### Calculated maximum zone-centre phonon frequency without LO shift, elastic constant C44 and elastic constant C13 of crystals of space group I4/mmm

We report calculated maximum zone-centre phonon frequency without LO shift, elastic constant C44 and elastic constant C13 for 13 crystals of space group I4/mmm. Calculations used PET-OMat-S in UPET.

| crystal | max. phonon at Γ, no LO shift (cm⁻¹) | C44 (GPa) | C13 (GPa) |
|---|---|---|---|
| AlMo2 | 317 | 76.2 | 145.7 |
| Ni2RuSi6 | 365 | 47.9 | 141.2 |
| TiAl2Co2 | 319 | 129.0 | 123.3 |
| Mn4Al3 | 401 | 163.7 | 120.3 |
| AlGa2Fe9 | 359 | 125.0 | 111.7 |
| Zr2HfCN2 | 561 | 129.0 | 111.0 |
| Al2Mo | 335 | 90.9 | 100.0 |
| YAl8Ru4 | 404 | 60.9 | 80.7 |
| VAg8 | 172 | 38.5 | 79.0 |
| Al4In | 280 | 11.8 | 46.2 |
| Mg4CBr4 | 465 | 17.2 | 32.6 |
| Hg5Te4S | 153 | 12.2 | 26.7 |
| ScFe5Sn2C2 | 673 | 35.0 | −14.5 |

- The data show a general trend of elastic constant C13 rising with elastic constant C44.
- Compared with Ni2RuSi6, Zr2HfCN2 has a higher elastic constant C44 (129.0 GPa against 47.9 GPa), while its elastic constant C13 is lower (111.0 GPa against 141.2 GPa).
- For the subset of 7 crystals that contain aluminium, the mean elastic constant C44 is 93.9 GPa. For the remaining crystals it is 46.6 GPa.
- The elastic constant C44 ranges from 11.8 GPa for Al4In to 163.7 GPa for Mn4Al3.